I ran PBE calculations in FLEUR MaX-R8.1 for 11 crystals of space group P6_3/mmc. The table gives their densities of states near the Fermi level. I took structures that had already been relaxed with PBEsol. The mean atomic mass is simply taken from the composition.

\begin{tabular}{lrr}
\hline
crystal & mean atomic mass (u) & DOS within 0.2 eV of the Fermi level (states/eV per atom) \\
\hline
Pd2Ge & 95 & 0.526 \\
PdGe & 90 & 0.553 \\
Ti2CS & 35 & 0.251 \\
Mg2Sn & 56 & 0.345 \\
Hf3Pt & 183 & 1.038 \\
CdCuP & 69 & 0.277 \\
NiRe3 & 154 & 0.387 \\
Cr2AlC & 36 & 0.801 \\
NaSb & 72 & 0.705 \\
CaIn2 & 90 & 0.167 \\
Mo2GeC & 69 & 0.559 \\
\hline
\end{tabular}

The highest density of states near the Fermi level belongs to Hf3Pt, with 1.038 states/eV per atom. The lowest belongs to CaIn2, with 0.167 states/eV per atom. Mean atomic mass and density of states near the Fermi level don't seem to be related here in any clear way.